The table lists the minimum direct gaps of 20 crystals of space group R-3m that contain sulfur, calculated with G0W0@PBE in VASP. The crystal structures had been relaxed beforehand with PBEsol. The mean atomic mass requires no calculation beyond the formula and is given for reference.

```
crystal  mean atomic mass (u)  minimum direct gap (eV)
TlBiS2                    119                      0.5
Pb2SeS                    131                      0.6
LiSbS2                     48                      1.4
InTlS2                     96                      1.7
BaSnS2                     80                      2.0
NaBiS2                     74                      2.3
CaPbS2                     78                      2.5
BaPbS2                    102                      2.5
RbBiS2                     90                      2.5
MgS2                       29                      2.5
NaInS2                     50                      3.2
BaMgS2                     56                      3.9
Mg2SeS                     40                      4.1
RbScS2                     49                      4.2
LiYS2                      40                      4.2
RbYS2                      60                      4.4
KYS2                       48                      4.5
SrMgS2                     44                      4.5
NaYS2                      44                      4.6
CaMgS2                     32                      5.2
```

In general, the minimum direct gap is smaller where the mean atomic mass is higher, although the trend is not strict. The tendency does not hold for RbYS2 compared with MgS2. Although the mean atomic mass of RbYS2 is higher, 60 u as opposed to 29 u, its minimum direct gap of 4.4 eV is larger than the 2.5 eV of MgS2. Of all entries, the minimum direct gap is largest for CaMgS2, at 5.2 eV, and smallest for TlBiS2, at 0.5 eV.